Using Quantum ESPRESSO with WC, we obtained the band gaps of 6 crystals of space group R32, listed below. The geometries used here come from earlier relaxations with PBEsol. We list the mean atomic mass for reference. It follows from the formula.

| crystal | mean atomic mass (u) | band gap (eV) |
|---|---|---|
| LaRu2BiO6 | 64.60 | 0.00 |
| TaW2N3 | 98.44 | 0.00 |
| LaTi2BiO6 | 53.96 | 0.00 |
| LaAl2BiO6 | 49.78 | 2.70 |
| YAlO3 | 32.78 | 4.13 |
| LaYAl2O6 | 37.78 | 4.56 |

- On average, the band gap is 3.80 eV for the 3 crystals that contain aluminium and 0.00 eV for the others.
- The band gap and the mean atomic mass broadly move in opposite directions: where the band gap is larger, the mean atomic mass is mostly lower.
- Compare LaYAl2O6 and YAlO3: the band gap is larger for LaYAl2O6 (4.56 eV against 4.13 eV), while the mean atomic mass of LaYAl2O6 is higher (37.78 u against 32.78 u).

These results do not tell us if every crystal listed can be made. Some exist only on paper.